For 8 crystals of three elements, I computed the volume per atom and net spin moment per atom with the unnamed code at the PBE level, and the results are collected in the following table. Unlike the other columns, the mean atomic mass was not calculated but derived from the formula of each crystal.

```json
[
  {"crystal": "Cr3NiC4", "structure": "Pmmm", "volume per atom (Å³)": 8.6, "net moment per atom (μB)": 0.5, "mean atomic mass (u)": 33},
  {"crystal": "TiAlO3", "structure": "R-3", "volume per atom (Å³)": 9.8, "net moment per atom (μB)": 0.2, "mean atomic mass (u)": 25},
  {"crystal": "Fe2Co3Pt", "structure": "Cmmm", "volume per atom (Å³)": 12.2, "net moment per atom (μB)": 1.9, "mean atomic mass (u)": 81},
  {"crystal": "SrEuSe2", "structure": "P4/mmm", "volume per atom (Å³)": 30.0, "net moment per atom (μB)": 1.7, "mean atomic mass (u)": 99},
  {"crystal": "CrCo2Si", "structure": "Heusler", "volume per atom (Å³)": 11.2, "net moment per atom (μB)": 1.0, "mean atomic mass (u)": 49},
  {"crystal": "NdAgO2", "structure": "I4_1/amd", "volume per atom (Å³)": 16.0, "net moment per atom (μB)": 0.7, "mean atomic mass (u)": 71},
  {"crystal": "Fe5Co2Pt3", "structure": "P4/mmm", "volume per atom (Å³)": 13.0, "net moment per atom (μB)": 1.9, "mean atomic mass (u)": 98},
  {"crystal": "CuSnO2", "structure": "Imma", "volume per atom (Å³)": 19.0, "net moment per atom (μB)": 0.2, "mean atomic mass (u)": 54}
]
```

The mean net spin moment per atom is 0.4 μB for the 3 crystals that contain oxygen and 1.4 μB for the others. As a tendency, the mean atomic mass and the net spin moment per atom rise together: the crystals whose mean atomic mass is higher are mostly those whose net spin moment per atom is larger. SrEuSe2 does not fit this tendency: its mean atomic mass is higher than that of Fe2Co3Pt (99 u against 81 u), yet its net spin moment per atom is smaller (1.7 μB against 1.9 μB).